We compute the maximum atomic spin moments of 9 crystals that contain oxygen with PW91, using GPAW, and collect the results in the table. The structures come from a prior relaxation with PBE. We derive the mean atomic mass from the formula, not from the calculations.

```
crystal            mean atomic mass (u)  max. spin moment of an atom (μB)
Li5V4O8 (F-43m)                      22                             1.934
TiAl3O6 (R3)                         22                             0.785
Li3FeNi3O8 (R-3m)                    25                             1.575
ZrTiNi2O6 (R3)                       35                             1.577
TiGa3O6 (R3)                         35                             0.670
Li2CuW2O8 (P-1)                      44                             0.578
TiIn3O6 (R3)                         49                             0.145
AlFeBi2O6 (R-3)                      60                             3.947
BiFeO3 (R3c)                         63                             3.129
```

AlFeBi2O6 shows the largest maximum atomic spin moment in the table (3.947 μB), while TiIn3O6 shows the smallest (0.145 μB). Sorting by the maximum atomic spin moment leaves the mean atomic mass without any clear pattern. Along the series TiAl3O6 0.785 μB, TiGa3O6 0.670 μB, TiIn3O6 0.145 μB, the maximum atomic spin moment falls at each step down the group. Averaged over the 3 crystals that contain iron, the maximum atomic spin moment comes to 2.884 μB, against 0.948 μB for the rest.